**Calculated transverse speed of sound, lattice parameter a and longitudinal speed of sound of crystals of the NiAs type**

Listed below are 10 crystals of the NiAs type together with their transverse speed of sound, lattice parameter a and longitudinal speed of sound, as calculated in UPET 0.3.1 at the PET-OMat-S level.

| crystal | transverse speed of sound (km/s) | a (Å) | longitudinal speed of sound (km/s) |
|---|---|---|---|
| CoPt | 2.482 | 2.708 | 4.6 |
| SiC | 5.920 | 2.870 | 10.5 |
| NbP | 4.023 | 3.318 | 7.0 |
| GaAs | 1.378 | 3.712 | 3.8 |
| ZrTe | 2.838 | 3.731 | 4.9 |
| RhPb | 1.727 | 4.119 | 3.6 |
| IrPb | 1.610 | 4.202 | 3.4 |
| SmTe | 1.778 | 4.352 | 3.5 |
| PtPb | 1.261 | 4.408 | 2.8 |
| InBi | 0.850 | 4.417 | 2.5 |

As a general trend, a crystal with a higher longitudinal speed of sound tends to have a smaller lattice parameter a. The trend does not hold for NbP and CoPt. Although the longitudinal speed of sound of NbP is higher (7.0 km/s against 4.6 km/s), its lattice parameter a of 3.318 Å is larger than the 2.708 Å of CoPt. Of the crystals in the table, 3 contain lead. Their lattice parameter a averages 4.243 Å, against 3.587 Å for the others. Of the crystals listed, InBi has the largest lattice parameter a (4.417 Å) and CoPt the smallest (2.708 Å).